## Computed values of gap between filled and empty levels and maximum atomic spin moment for potassium-doped crystals

For this report, the gap between filled and empty levels and maximum atomic spin moment of 11 potassium-doped crystals were calculated with r2SCAN using VASP, and the results are collected in the following table.

```
crystal,crystal structure,defect,gap between filled and empty levels (eV),max. spin moment of an atom (μB)
SrTiO3,I4/mcm,"K-doped, cell of 40 atoms",0.02,0.37
BaO2,I4/mmm,"K-doped, cell of 24 atoms",0.00,0.08
SrO2,Cmcm,"K-doped, cell of 36 atoms",0.00,0.20
Ba2H3NO6,P-62m,"K-doped, cell of 24 atoms",0.00,0.13
Cs2MnTe2,C2/c,"K-doped, cell of 30 atoms",2.55,4.32
Rb2ZnNiCl6,P-3m1,"K-doped, cell of 30 atoms",2.45,1.58
SrMoO4,I4_1/a,"K-doped, cell of 48 atoms",0.00,0.05
BaF2,fluorite,"K-doped, cell of 24 atoms",0.00,0.09
CsMnI3,P6_3/mmc,"K-doped, cell of 30 atoms",2.79,4.46
SrSc2O4,Cmcm,"K-doped, cell of 42 atoms",0.11,0.34
BaTe2O6,Cmcm,"K-doped, cell of 36 atoms",0.55,0.18
```

There is a tendency in the table for a larger gap between filled and empty levels to go together with a larger maximum atomic spin moment, even if not every crystal fits it. K-doped BaTe2O6 does not follow this trend, however: its gap between filled and empty levels is larger than that of K-doped SrTiO3 (0.55 eV against 0.02 eV), yet its maximum atomic spin moment, 0.18 μB, is smaller than the 0.37 μB of K-doped SrTiO3. Among the 7 crystals that contain oxygen, the gap between filled and empty levels averages 0.10 eV, whereas the other crystals average 1.95 eV.